Outward shift of the neighbours and maximum shift of a host atom across boron vacancies in crystals that contain nitrogen

Below you'll find outward shift of the neighbours and maximum shift of a host atom for 15 boron vacancies in crystals that contain nitrogen. These are calculated values. I used VASP with PBEsol.

| crystal | crystal structure | defect | mean outward shift of neighbours (Å) | max. shift of a host atom (Å) |
|---|---|---|---|---|
| B5P4N | Cm | B vacancy (site 1 of 5), cell of 29 atoms | -0.083 | 0.144 |
| Hf4BN3 | Pm-3m | B vacancy, cell of 31 atoms | 0.030 | 0.030 |
| HfTiBN | R3m | B vacancy, cell of 27 atoms | 0.069 | 0.106 |
| BN | wurtzite | B vacancy, cell of 35 atoms | 0.147 | 0.148 |
| Al2B3N5 | R3m | B vacancy (site 3 of 3), cell of 39 atoms | 0.212 | 0.244 |
| AlBSbN | R3m | B vacancy, cell of 27 atoms | 0.232 | 0.232 |
| GaInB2N4 | I-4 | B vacancy (site 2 of 2), cell of 31 atoms | 0.241 | 0.255 |
| La4B2N5 | C2/m | B vacancy, cell of 32 atoms | 0.278 | 0.399 |
| B6PN5 | R3 | B vacancy (site 4 of 4), cell of 47 atoms | 0.288 | 0.305 |
| AlInBN3 | Cm | B vacancy (next to 3 N), cell of 35 atoms | 0.289 | 0.606 |
| Al3GaB2N6 | Cm | B vacancy (site 2 of 2), cell of 35 atoms | 0.365 | 0.509 |
| AlB2PN2 | Imm2 | B vacancy (next to 4 N), cell of 29 atoms | 0.388 | 0.443 |
| AlBN2 | P-4m2 | B vacancy, cell of 63 atoms | 0.413 | 0.419 |
| Al2GaB3N6 | Cm | B vacancy (site 3 of 3), cell of 35 atoms | 0.427 | 0.657 |
| Cu4BN2Cl | P4/mmm | B vacancy, cell of 31 atoms | 0.729 | 0.729 |

The largest maximum shift of a host atom in the table belongs to the B vacancy in Cu4BN2Cl (0.729 Å). The smallest belongs to the B vacancy in Hf4BN3 (0.030 Å). If you sort by maximum shift of a host atom, the outward shift of the neighbours mostly rises along with it. A larger maximum shift of a host atom tends to mean a larger outward shift of the neighbours. It doesn't hold for every pair. The B vacancy in AlInBN3 has a maximum shift of a host atom of 0.606 Å and the B vacancy in AlBN2 one of 0.419 Å. Still, the outward shift of the neighbours of the B vacancy in AlInBN3 (0.289 Å) is smaller than that of the B vacancy in AlBN2 (0.413 Å).